The table lists the volume per atom and density of 12 crystals of space group R3m, calculated with PBEsol in CP2K. Mean atomic mass comes from the formula, not from the calculations.

| crystal | mean atomic mass (u) | volume per atom (Å³) | density (g/cm³) |
|---|---|---|---|
| Si3GeC4 | 26 | 11.042 | 3.852 |
| MgAl3GaCdO8 | 30 | 10.470 | 4.706 |
| GaInAsP | 73 | 24.493 | 4.923 |
| AlGa3Sb4 | 90 | 29.621 | 5.068 |
| Y2Sc2AlN5 | 36 | 11.931 | 5.076 |
| Fe2PBr | 56 | 17.704 | 5.219 |
| Ga4InAs5 | 77 | 24.356 | 5.238 |
| InAlN2 | 42 | 13.126 | 5.371 |
| YNbNi2Sn2 | 89 | 19.462 | 7.631 |
| Hg5Te4Se | 159 | 34.365 | 7.694 |
| PbZrO3 | 69 | 14.725 | 7.813 |
| GaPd5Pb | 116 | 16.330 | 11.752 |

The volume per atom mostly rises with the mean atomic mass: a higher mean atomic mass tends to come with a larger volume per atom. GaPd5Pb goes against this: its mean atomic mass is higher than that of GaInAsP (116 u against 73 u), yet its volume per atom is smaller (16.330 Å³ against 24.493 Å³). The mean atomic mass hardly separates AlGa3Sb4 (90 u) from YNbNi2Sn2 (89 u), but the volume per atom does: 29.621 Å³ against 19.462 Å³. The volume per atom ranges from 10.470 Å³ for MgAl3GaCdO8 to 34.365 Å³ for Hg5Te4Se.